# Calculated densities of states near the Fermi level of crystals that contain strontium

The following table summarizes the densities of states near the Fermi level of 9 crystals that contain strontium, as calculated with VASP 6.6.1 at the optB86b-vdW level. The structures used here were obtained from a preceding relaxation with r2SCAN. The mean atomic mass is included for reference and is derived from the chemical formula rather than from the calculations.

```
crystal,DOS within 0.2 eV of the Fermi level (states/eV per atom),mean atomic mass (u)
Sr2LiPt (R3m),0.66,94
Sr2AgPt (R3m),0.65,120
Sr2CdPt (R3m),0.60,121
Sr2HgPt (R3m),0.58,143
Sr2ZnPt (R3m),0.57,109
Sr2VO4 (I4/mmm),0.33,41
SrCu2Sb2 (P4/nmm),0.33,92
SrSi (Pnma),0.30,58
SrTaO3 (I4/mcm),0.24,63
```

A higher density of states near the Fermi level is generally accompanied by a higher mean atomic mass, although the trend is not strict. An exception is found for Sr2LiPt and Sr2HgPt. The density of states near the Fermi level of Sr2LiPt is higher (0.66 states/eV per atom against 0.58 states/eV per atom), yet its mean atomic mass is lower (94 u against 143 u). Down the group, the density of states near the Fermi level varies without a consistent direction: Sr2ZnPt 0.57 states/eV per atom, Sr2CdPt 0.60 states/eV per atom, Sr2HgPt 0.58 states/eV per atom.